For 20 point defects in crystals that contain oxygen we calculated substitution energy, change in volume per atom and distance to the site's neighbours with PBE, using the unnamed plane-wave code, and collected the results in the table.

| crystal | crystal structure | defect | substitution energy (eV) | change in volume (%) | mean distance to neighbours (Å) |
|---|---|---|---|---|---|
| MnO2 | P4_2nm | H-doped, cell of 36 atoms | 2.61 | 0.077 | 1.9257 |
| WMoO6 | P4mm | Ta-doped, cell of 32 atoms | -1.39 | 0.603 | 1.9398 |
| Sr2MgReO6 | Fm-3m | N-doped, cell of 40 atoms | 2.89 | 0.331 | 1.9482 |
| Zn5CdO6 | P3m1 | Ni-doped, cell of 36 atoms | 2.21 | -0.279 | 1.9532 |
| SnSiO4 | Cmmm | Ga-doped, cell of 24 atoms | 0.50 | -1.970 | 2.0007 |
| Fe2TeO6 | P4_2/mnm | Nb-doped, cell of 36 atoms | -5.87 | -1.155 | 2.0103 |
| GaCuSiO4 | Cc | Mn-doped, cell of 42 atoms | -1.09 | 0.609 | 2.0478 |
| CoPdO2 | R-3m | P-doped, cell of 28 atoms | 2.83 | 3.678 | 2.0885 |
| ZrTiPb2O6 | P4mm | F-doped, cell of 40 atoms | -0.30 | -1.315 | 2.0958 |
| Zn3CdO4 | Cm | In-doped, cell of 32 atoms | 0.20 | 2.207 | 2.1117 |
| MgZn3Cd2O6 | Cm | Sn-doped, cell of 36 atoms | -0.22 | 0.442 | 2.1145 |
| HfTiPb2O6 | P4mm | Sb-doped, cell of 40 atoms | 1.75 | 0.290 | 2.1639 |
| LiCoO2 | R-3m | Pb-doped, +2% biaxial strain in the (0001) plane, cell of 52 atoms | 3.07 | 2.037 | 2.1814 |
| Zr3HfO8 | Pmm2 | Y-doped, cell of 48 atoms | 2.18 | 0.968 | 2.2481 |
| Zn2GeSnO6 | R3 | F-doped, cell of 40 atoms | -0.09 | 2.179 | 2.2671 |
| NiSbO3 | R3 | F-doped, cell of 40 atoms | -0.44 | 1.030 | 2.3105 |
| LiInO | P4/mmm | F-doped, cell of 24 atoms | -2.05 | 1.480 | 2.3119 |
| TaWO4 | P-42_1m | Cl-doped, cell of 24 atoms | 3.45 | 3.811 | 2.4224 |
| Mg4Zn3O7 | C2/m | Cl-doped, cell of 42 atoms | 4.64 | 5.169 | 2.4290 |
| LaGd3O6 | Pm | P-doped, cell of 30 atoms | 5.51 | 5.273 | 3.0112 |

The distance to the site's neighbours and the change in volume per atom tend to rise together: a larger distance to the site's neighbours usually comes with a larger change in volume per atom. F-doped ZrTiPb2O6 and Ta-doped WMoO6 go against this. The distance to the site's neighbours is 2.0958 Å for F-doped ZrTiPb2O6 and 1.9398 Å for Ta-doped WMoO6, while the change in volume per atom is -1.315 % for F-doped ZrTiPb2O6 and 0.603 % for Ta-doped WMoO6, so F-doped ZrTiPb2O6 has the smaller change in volume per atom despite its larger distance to the site's neighbours.

We find a further exception in Y-doped Zr3HfO8 and P-doped CoPdO2. Here Y-doped Zr3HfO8 has the larger distance to the site's neighbours, 2.2481 Å versus 2.0885 Å, while its change in volume per atom of 0.968 % is smaller than the value of 3.678 % for P-doped CoPdO2. Compare P-doped CoPdO2 and Sn-doped MgZn3Cd2O6. Their distances to the site's neighbours are nearly equal (2.0885 Å against 2.1145 Å), yet the change in volume per atom of P-doped CoPdO2 is 3.678 % and that of Sn-doped MgZn3Cd2O6 is 0.442 %. The largest change in volume per atom in the table belongs to P-doped LaGd3O6, at 5.273 %. At the other end is Ga-doped SnSiO4, with -1.970 %.

Here the defects carry no charge, and their energies refer to exchange of atoms with the pure elements.